Calculated band gaps of crystals of space group P-3m1

VASP was used with PBE0 to calculate the band gaps of the 9 crystals of space group P-3m1 tabulated below. Before these calculations, all geometries had been optimised using PBEsol. Unlike the other columns, the mean atomic mass comes straight from the composition and involves no calculation of the crystal.

| crystal | band gap (eV) | mean atomic mass (u) |
|---|---|---|
| CaZn2P2 | 2.2 | 46.56 |
| Mg3P2 | 2.5 | 26.97 |
| Sc2GaN3 | 2.6 | 33.61 |
| GaInCu2O4 | 2.7 | 46.95 |
| YGa2InO6 | 4.3 | 43.92 |
| K2BaS2 | 4.5 | 55.93 |
| MgBe2N2 | 6.1 | 14.07 |
| YScAl2O6 | 6.4 | 28.38 |
| Cs2TiF6 | 7.9 | 47.52 |

Cs2TiF6 has the largest band gap of all entries, at 7.9 eV. At the other end is CaZn2P2, with 2.2 eV. Across these entries, band gap does not follow mean atomic mass in any obvious way. Although their mean atomic mass is almost identical, 46.95 u for GaInCu2O4 and 47.52 u for Cs2TiF6, the two differ markedly in band gap: 2.7 eV against 7.9 eV.